Crystals of space group R-3: lattice parameter c and formation energy

What follows is a table of 8 crystals of space group R-3. For each, the lattice parameter c and formation energy come from calculations with PW91, carried out in VASP.

| crystal | c (Å) | formation energy (eV/atom) |
|---|---|---|
| FeCu5Sn6 | 15.445 | 0.007 |
| MnWF6 | 14.236 | −2.370 |
| LiNbF6 | 13.762 | −3.210 |
| Ba2LaRuO6 | 14.782 | −2.463 |
| SnPbB2O6 | 17.115 | −2.078 |
| Sr2LaRuO6 | 14.193 | −2.467 |
| ZnWF6 | 14.191 | −2.261 |
| NiCu5Sn6 | 15.395 | −0.070 |

Of all the crystals in the table, FeCu5Sn6 has the highest formation energy, at 0.007 eV/atom, and LiNbF6 has the lowest, at −3.210 eV/atom. As a rule of thumb, the formation energy follows the lattice parameter c here. A crystal whose lattice parameter c is larger mostly has a formation energy that is higher. Compare Ba2LaRuO6 and ZnWF6: the lattice parameter c is larger for Ba2LaRuO6 (14.782 Å, against 14.191 Å), while the formation energy is lower (−2.463 eV/atom, against −2.261 eV/atom).

One limitation applies throughout: calculations like these do not establish that each crystal can be made, and some are purely hypothetical.